## Calculated minimum direct gaps of crystals that contain oxygen

For 14 crystals that contain oxygen, the minimum direct gaps were calculated with LAK, using VASP 6.6.1, and are given below. All crystals were taken in structures that had already been relaxed with PBEsol. The mean atomic mass in the table was not a result of the calculations but followed from the formula.

| crystal | mean atomic mass (u) | minimum direct gap (eV) |
|---|---|---|
| NaNO2 (Imm2) | 17.25 | 3.12 |
| FeBO3 (R-3c) | 22.93 | 2.05 |
| SiGeO4 (Cmmm) | 27.45 | 4.07 |
| MnO2 (Pnnm) | 28.98 | 0.56 |
| TiGe2O6 (C2) | 32.12 | 4.96 |
| Nb2O5 (Pmmn) | 37.97 | 3.44 |
| HfSiO4 (C2) | 45.10 | 4.87 |
| TaAlO4 (Pbcn) | 45.32 | 4.14 |
| LaNbO4 (P-4m2) | 49.30 | 2.48 |
| SrHfTiSnO6 (F-43m) | 52.87 | 3.06 |
| Sb2O3 (Pccn) | 58.30 | 2.44 |
| Ba2CeZrO6 (P4/mmm) | 60.20 | 2.76 |
| AuAsO2 (R-3m) | 75.97 | 2.03 |
| HfPbO3 (cubic perovskite) | 86.74 | 3.14 |

The minimum direct gaps did not follow the mean atomic masses in any clear way. No crystal in the table had a minimum direct gap above that of TiGe2O6, which was 4.96 eV, or below that of MnO2, which was 0.56 eV.